## Computed values of formation energy and mean nearest-neighbour distance: crystals that contain gallium

This table contains calculated formation energy and mean nearest-neighbour distance for 9 crystals that contain gallium. Method: PBEsol. Program: Quantum ESPRESSO 7.5. Mean atomic mass: obtained from the formula, not computed.

| crystal | structure | formation energy (eV/atom) | mean nearest-neighbour distance (Å) | mean atomic mass (u) |
|---|---|---|---|---|
| Al2GaIn2N5 | Imm2 | -0.6779 | 1.95 | 42.3 |
| GaAuS2 | R-3m | -0.4081 | 2.32 | 82.7 |
| SrTiGa2O6 | R32 | -2.2846 | 1.92 | 37.1 |
| Ga3InAs4 | P3m1 | -0.2524 | 2.48 | 78.0 |
| SrGaCuP2 | I-4m2 | -0.5787 | 2.58 | 56.6 |
| Ga3Sb2P | I-4m2 | -0.1582 | 2.52 | 80.6 |
| Ga2CuIr | Heusler | -0.2099 | 2.60 | 98.8 |
| AlGaBi2 | I-42d | 0.0836 | 2.74 | 128.7 |
| Ga2In3Sb4As | R3m | -0.1007 | 2.66 | 104.6 |

Across the table, the mean nearest-neighbour distance ranges from 1.92 Å for SrTiGa2O6 to 2.74 Å for AlGaBi2. Where the formation energy is higher, the mean nearest-neighbour distance is mostly larger as well. An exception is Ga3InAs4: its formation energy is higher than that of SrGaCuP2 (-0.2524 eV/atom against -0.5787 eV/atom), but its mean nearest-neighbour distance is smaller (2.48 Å against 2.58 Å).